The minimum direct gap, mean nearest-neighbour distance and formation energy listed here for 16 crystals of four elements are calculated values (r2SCAN, VASP). Unlike the other columns, the mean atomic mass is fixed by the formula alone.

\begin{tabular}{lrrrrr}
\hline
crystal & structure & minimum direct gap (eV) & mean nearest-neighbour distance (Å) & formation energy (eV/atom) & mean atomic mass (u) \\
\hline
SnPb4Se2S3 & I4mm & 0.21 & 2.89 & -0.62 & 120.16 \\
Al2InBAs4 & Cm & 0.28 & 2.30 & -0.23 & 59.91 \\
Ga2CuAuS4 & I-4 & 0.81 & 2.32 & -0.58 & 66.03 \\
ZnSnTeSe & P3m1 & 1.11 & 2.65 & -0.36 & 97.67 \\
CdPb2SeS2 & I4/mmm & 1.28 & 2.80 & -0.66 & 111.65 \\
ZnCdSeS & Pmm2 & 1.46 & 2.44 & -0.82 & 72.21 \\
LiV4BiO12 & P-1 & 1.80 & 1.78 & -2.38 & 33.98 \\
Zn2PHSe5 & P-1 & 2.14 & 2.09 & -0.35 & 61.96 \\
YScGa2N4 & R-3m & 2.29 & 2.21 & -1.06 & 41.17 \\
K2SnPbF6 & P4/mmm & 2.38 & 2.53 & -2.56 & 51.81 \\
HfSiGe2O8 & Pm & 2.53 & 1.87 & -2.54 & 39.99 \\
Cs4CaPb3Br12 & Im-3m & 2.84 & 3.17 & -1.78 & 107.61 \\
Zn2Al3InO8 & R-3m & 3.62 & 1.94 & -2.61 & 32.47 \\
LaYMgO4 & Aem2 & 4.36 & 2.09 & -3.52 & 45.16 \\
Sr2ZrHfO6 & Pmm2 & 4.40 & 2.20 & -3.66 & 54.09 \\
Mg2ZrSiO6 & R3 & 5.34 & 1.88 & -3.17 & 26.39 \\
\hline
\end{tabular}

- The mean nearest-neighbour distance ranges from 1.78 Å for LiV4BiO12 to 3.17 Å for Cs4CaPb3Br12.
- On the whole, the mean atomic mass is higher for crystals whose mean nearest-neighbour distance is larger.
- An exception: K2SnPbF6 has a larger mean nearest-neighbour distance than Zn2PHSe5 (2.53 Å against 2.09 Å), yet its mean atomic mass is lower (51.81 u against 61.96 u).
- Compared with HfSiGe2O8, Zn2Al3InO8 too combines a larger mean nearest-neighbour distance (1.94 Å against 1.87 Å) with a lower mean atomic mass (32.47 u against 39.99 u).